# Data brief: volume per atom and effective electron mass of crystals that contain mercury

For 9 crystals that contain mercury, the volume per atom and effective electron mass were calculated with rev-vdW-DF2 using Quantum ESPRESSO. The results are tabulated below. The mean atomic mass column followed directly from each formula and was not calculated.

| crystal | structure | volume per atom (Å³) | mean atomic mass (u) | electron mass (mₑ) |
|---|---|---|---|---|
| Hg3Bi2S2Cl8 | C2/m | 26.954 | 91 | 1.59 |
| HgI2 | Cmc2_1 | 40.019 | 151 | 0.78 |
| HgCl | I4/mmm | 27.776 | 118 | 0.56 |
| HgCl2 | Cmc2_1 | 28.804 | 90 | 0.55 |
| HgF | I4/mmm | 18.879 | 110 | 0.42 |
| HgBr2 | Cmc2_1 | 32.632 | 120 | 0.38 |
| HgBr | I4/mmm | 30.780 | 140 | 0.32 |
| HgPbS2 | P3m1 | 30.532 | 118 | 0.18 |
| HgI | I4/mmm | 35.626 | 164 | 0.18 |

Crystals with a larger volume per atom mostly had a higher mean atomic mass as well. HgCl2 and HgF went against this tendency. HgCl2 had the larger volume per atom (28.804 Å³ against 18.879 Å³), yet its mean atomic mass (90 u) was lower than that of HgF (110 u).